**Computed band gaps of crystals of four elements**

We run VASP with HSE06 on 8 crystals of four elements and report their calculated band gaps in the table. A relaxation with r2SCAN precedes these calculations and fixes the structures. Unlike the other columns, the mean atomic mass depends only on the formula.

| crystal | band gap (eV) | mean atomic mass (u) |
|---|---|---|
| Sc3Al2GaN6 (Amm2) | 2.8 | 28.55 |
| Sc2PbB2O7 (R32) | 5.6 | 35.89 |
| MgZnCd2O4 (Amm2) | 1.9 | 47.31 |
| MgZnAsCl (P3m1) | 0.4 | 50.01 |
| BaMg2AsP (P4mm) | 1.8 | 58.37 |
| AlGa3SbAs3 (Cm) | 1.2 | 72.83 |
| PdPt3Te3Se5 (R3) | 0.0 | 122.44 |
| Hg2SnTe2Se (P-3m1) | 0.0 | 142.34 |

Crystals with a larger band gap mostly have a lower mean atomic mass. Sc2PbB2O7 and Sc3Al2GaN6 run against this tendency: Sc2PbB2O7 has the larger band gap of the two (5.6 eV against 2.8 eV), yet its mean atomic mass, 35.89 u, is higher than that of Sc3Al2GaN6, 28.55 u.